**Worked example: lattice parameter c, band gap, volume per atom and lattice parameter b for crystals of space group Pmmn that contain bromine**

The lattice parameter c, band gap, volume per atom and lattice parameter b of 7 crystals of space group Pmmn that contain bromine are given below. These values come from calculations with PBE+D3(BJ) in GPAW. With PBE+D3(BJ), calculated band gaps usually come out smaller than measured band gaps.

| crystal | c (Å) | band gap (eV) | volume per atom (Å³) | b (Å) |
|---|---|---|---|---|
| GaSBr | 7.700 | 1.41 | 22.965 | 5.041 |
| TiPBr | 7.557 | 0.00 | 21.367 | 4.837 |
| HfBrN | 8.604 | 2.11 | 21.084 | 4.127 |
| ZrBrN | 8.654 | 1.81 | 21.244 | 4.096 |
| InBrO | 8.691 | 2.09 | 21.625 | 4.084 |
| TiBrO | 7.873 | 0.00 | 17.686 | 4.018 |
| TiBrN | 8.242 | 0.60 | 18.070 | 3.927 |

There is a general trend between the lattice parameter b and the volume per atom. It is not strict, but a larger lattice parameter b mostly means a larger volume per atom. An exception to the trend: HfBrN has a larger lattice parameter b than InBrO (4.127 Å against 4.084 Å), but a smaller volume per atom (21.084 Å³ against 21.625 Å³). Some crystals here contain titanium, namely 3 of them. Their volume per atom averages 19.041 Å³. The rest average 21.730 Å³. Look at the column for the volume per atom. Its largest entry, 22.965 Å³, is that of GaSBr. Its smallest entry, 17.686 Å³, is that of TiBrO.